Table of volume per atom and density for crystals that contain tin

Calculations with TPSS in VASP yield the volume per atom and density of 18 crystals that contain tin, which the table collects. Mean atomic masses are given by the formula of each crystal and are not calculated results.

| crystal | structure | volume per atom (Å³) | mean atomic mass (u) | density (g/cm³) |
|---|---|---|---|---|
| Ni4CuSn5 | P4/m | 16.48 | 89.19 | 9.0 |
| Cu2AgAuPd2Sn2 | Pm | 16.29 | 110.27 | 11.2 |
| Si6Ge7Sn | R3m | 22.86 | 56.83 | 4.1 |
| Ca6GeSnO2 | Fm-3m | 21.89 | 46.38 | 3.5 |
| BaSn2PbO6 | Pmm2 | 14.14 | 67.79 | 8.0 |
| TiSnPb2O6 | I4mm | 13.08 | 67.70 | 8.6 |
| Si3Sn | P3m1 | 23.65 | 50.74 | 3.6 |
| Ge3Sn | P-4m2 | 26.66 | 84.15 | 5.2 |
| Si6Sn5 | C2/c | 21.65 | 69.28 | 5.3 |
| Si3Sn | P-4m2 | 23.69 | 50.74 | 3.6 |
| InSnTe2 | P4/mmm | 31.54 | 122.18 | 6.4 |
| SnPbTe2 | P4/mmm | 33.81 | 145.28 | 7.1 |
| SiGe2SnO8 | Imm2 | 9.93 | 35.00 | 5.9 |
| ScInSnC2 | P-4m2 | 20.56 | 60.50 | 4.9 |
| GeSn | zinc blende | 29.60 | 95.67 | 5.4 |
| Cu5AuSn6 | C2/m | 19.44 | 102.25 | 8.7 |
| SnSiO4 | Pc | 16.21 | 35.13 | 3.6 |
| Mg2SnO4 | spinel | 11.50 | 33.05 | 4.8 |

The highest density in the table belongs to Cu2AgAuPd2Sn2, the lowest density to Ca6GeSnO2. On the whole, a higher density goes with a higher mean atomic mass. Compare TiSnPb2O6 and GeSn: the first has the higher density, 8.6 g/cm³ against 5.4 g/cm³, but its mean atomic mass is lower, 67.70 u against 95.67 u. The volume per atom of GeSn is 29.60 Å³, while that of TiSnPb2O6 is 13.08 Å³. This difference outweighs the heavier atoms of GeSn and makes it the less dense crystal. The comparison of SiGe2SnO8 with Si6Ge7Sn gives one more exception. The density is higher for SiGe2SnO8 (5.9 g/cm³) than for Si6Ge7Sn (4.1 g/cm³), whereas SiGe2SnO8's mean atomic mass of 35.00 u is lower than the 56.83 u found for Si6Ge7Sn. In Si6Ge7Sn the atoms weigh more on average than in SiGe2SnO8, yet Si6Ge7Sn is less dense. The reason is the larger volume per atom, 22.86 Å³ as against 9.93 Å³. A mean density of 9.6 g/cm³ is found for the 3 crystals that contain copper, compared with 5.3 g/cm³ for the rest.